**Shear modulus, density and bulk modulus of crystals of space group Fmm2**

I calculated the shear modulus, density and bulk modulus of 11 crystals of space group Fmm2 with MACE-MPA-0 in MACE 0.3.16, and the table below lists the results.

```
crystal        shear modulus (GPa)  density (g/cm³)  bulk modulus (GPa)
Nb4CN3                         139            7.972               359.5
TaNb7C8                         83            8.184               330.3
W3Si5Ge                        189           10.242               287.8
MnFe4Co2                        83            8.133               174.8
NiAu2Pd2Pt3                     46           16.511               174.0
Zr3MoSi2                        77            6.608               137.1
Zn2Al3In                        11            5.013                57.9
SrCuGe3                         18            5.903                53.5
Si2Ge3Pb2C                      13            6.401                51.1
AlGaIn2Sb2As2                   22            5.041                49.6
In2Ag2Te3Se                     11            5.622                36.9
```

The bulk modulus and the shear modulus tend to rise together in this table, although a few rows break the pattern. Zn2Al3In and AlGaIn2Sb2As2 do not fit the trend: bulk modulus 57.9 GPa against 49.6 GPa, yet shear modulus 11 GPa against 22 GPa, so the shear modulus of Zn2Al3In is lower. Mean bulk modulus: 48.1 GPa over the 3 crystals that contain indium, 196.0 GPa over all others. The bulk modulus runs from 36.9 GPa for In2Ag2Te3Se up to 359.5 GPa for Nb4CN3.